The following table contains calculated values: the maximum shift of a host atom and density of states near the Fermi level of 12 point defects in crystals that contain bismuth, obtained with r2SCAN in the unnamed code.

| crystal | crystal structure | defect | max. shift of a host atom (Å) | DOS within 0.4 eV of the Fermi level (states/eV per atom) |
|---|---|---|---|---|
| IrBiO4 | C2/c | Ir vacancy, cell of 35 atoms | 0.327 | 0.47 |
| HfPdBi | I4mm | Bi-on-Pd antisite, cell of 27 atoms | 0.300 | 0.52 |
| Ag4SnBi | F-43m | H interstitial, cell of 25 atoms | 0.284 | 0.31 |
| CuBi | NiAs type | Bi-on-Cu antisite, cell of 32 atoms | 0.267 | 0.42 |
| InBiSbAs | R3m | As-on-In antisite, cell of 28 atoms | 0.203 | 0.50 |
| AgSnBi | R-3m | Ag-on-Sn antisite, cell of 24 atoms | 0.170 | 0.23 |
| La3Pt3Bi4 | I-43d | Pt-on-Bi antisite, cell of 40 atoms | 0.155 | 0.72 |
| GaBi | zinc blende | Cu interstitial, cell of 33 atoms | 0.124 | 0.12 |
| Li4CuAgBi2 | R3m | Li-on-Ag antisite, cell of 32 atoms | 0.104 | 0.04 |
| La4Cu3Bi8 | P-4m2 | Cu vacancy (site 2 of 3), cell of 29 atoms | 0.081 | 0.40 |
| Nb6BiSb | Pm-3 | Bi vacancy, cell of 31 atoms | 0.060 | 0.79 |
| Ca6SiBiN2 | Fm-3m | Bi-on-Si antisite, cell of 40 atoms | 0.053 | 0.38 |

Sorting the crystals by density of states near the Fermi level gives no recognizable order in the maximum shift of a host atom. The largest maximum shift of a host atom is found for the Ir vacancy in IrBiO4 and the smallest for the Bi-on-Si antisite in Ca6SiBiN2.